### Computed change in volume per atom and maximum gap near the Fermi level for point defects in crystals that contain sulfur

Calculations with PBE, performed in Quantum ESPRESSO 7.5, provide the change in volume per atom and maximum gap near the Fermi level of the 11 point defects in crystals that contain sulfur shown below.

```
crystal  crystal structure                      defect  change in volume (%)  max. gap near the Fermi level (eV)
Cd2TeS               P-4m2  As-doped, cell of 32 atoms                 0.542                                0.29
Cd2SeS                P3m1  Cl-doped, cell of 36 atoms                 2.110                                0.60
CdS               wurtzite  Cl-doped, cell of 36 atoms                 1.857                                1.03
NaS               P6_3/mmc  Br-doped, cell of 32 atoms                 2.162                                1.26
SiS2                 I-42d                      25% As                 2.095                                1.29
Al2HgS4             spinel                    6.25% Co                -0.952                                1.31
ZnCd2S3               P3m1  Mg-doped, cell of 24 atoms                -1.060                                1.32
Zn3CdS4              P-43m  Hg-doped, cell of 32 atoms                 1.806                                1.43
Zn2SeS                P3m1                    5.56% Li                -0.097                                1.60
ZnS                 P6_3mc                      25% Al                 2.162                                1.77
K2S           antifluorite  Cl-doped, cell of 24 atoms                 3.255                                2.00
```

A trend linking the maximum gap near the Fermi level to the change in volume per atom cannot be discerned among these values. Although the maximum gap near the Fermi level of SiS2 with 25% As (1.29 eV) is close to that of Al2HgS4 with 6.25% Co (1.31 eV), the two crystals differ markedly in change in volume per atom, with 2.095 % and -0.952 %.